# The elastic constant C33 and elastic constant C11 of crystals that contain gallium

Here are 11 crystals that contain gallium, each with its elastic constant C33 and elastic constant C11. None of these numbers is measured. They come from MACE-MPA-0 calculations that I ran in MACE 0.3.16.

| crystal | C33 (GPa) | C11 (GPa) |
|---|---|---|
| RbHf2GaO6 (P4/mmm) | 324.1 | 278.63 |
| ScGa4Mo2 (I4/mmm) | 287.5 | 197.50 |
| YGa2InO6 (P-3m1) | 235.4 | 233.57 |
| GaBP2 (R3m) | 228.8 | 143.56 |
| GaAgO2 (P3m1) | 203.5 | 82.64 |
| Sc2Zr2GaIn (P-6m2) | 188.3 | 140.36 |
| Al6GaAs6P (R3m) | 149.6 | 142.08 |
| LaGa2 (P6/mmm) | 101.7 | 136.15 |
| AlGa3Sb3As (R3m) | 100.4 | 90.97 |
| GaCuBS4 (I-4) | 67.3 | 82.64 |
| CeTi2Ga2Sb (P4mm) | 48.9 | 88.23 |

On average, the elastic constant C11 is 198.28 GPa for the 3 crystals that contain oxygen and 127.69 GPa for the rest. Crystals with a higher elastic constant C11 mostly turn out to have a higher elastic constant C33 as well. LaGa2 and GaAgO2 break the pattern. With 136.15 GPa, LaGa2 has the higher elastic constant C11 (against 82.64 GPa for GaAgO2), while its elastic constant C33 of 101.7 GPa is lower than the 203.5 GPa of GaAgO2.